## Results for crystals that contain gallium: band gaps

Calculations with r2SCAN+D3(BJ) in VASP give the band gaps of 16 crystals that contain gallium, collected in the table. All structures had been relaxed with PBEsol prior to these calculations. The mean atomic mass requires no calculation, as the formula determines it.

```
crystal        structure  mean atomic mass (u)  band gap (eV)
Ga5As4P              R3m                    68          1.150
GaSb                Cmcm                    96          0.000
Al2Ga2GeO8          C2/m                    30          3.682
AlGa2N3           P6_3mc                    35          2.987
Ga2BiAs              R3m                   106          0.000
GaB3Sb2As2          P3m1                    62          0.000
AlGaIn2Sb3As        Amm2                    96          0.000
GaIn2SbAs2          P3m1                    95          0.000
GaInO3              C2/m                    47          2.093
Al2GaInSe6            R3                    71          0.785
GaTlAsP              R3m                    95          0.000
GaInAs2            P-4m2                    84          0.324
Al3GaSb4             R3m                    80          0.949
AlGa3In4As4P4         P1                    70          1.039
MgAlGaO4             R3m                    26          3.648
Al2GaInO6             Cm                    33          3.408
```

Crystals with a larger band gap tend to have a lower mean atomic mass. The trend does not hold for Al3GaSb4 and GaB3Sb2As2. Although the band gap of Al3GaSb4 is larger (0.949 eV versus 0.000 eV), its mean atomic mass, 80 u, is higher than that of GaB3Sb2As2, 62 u.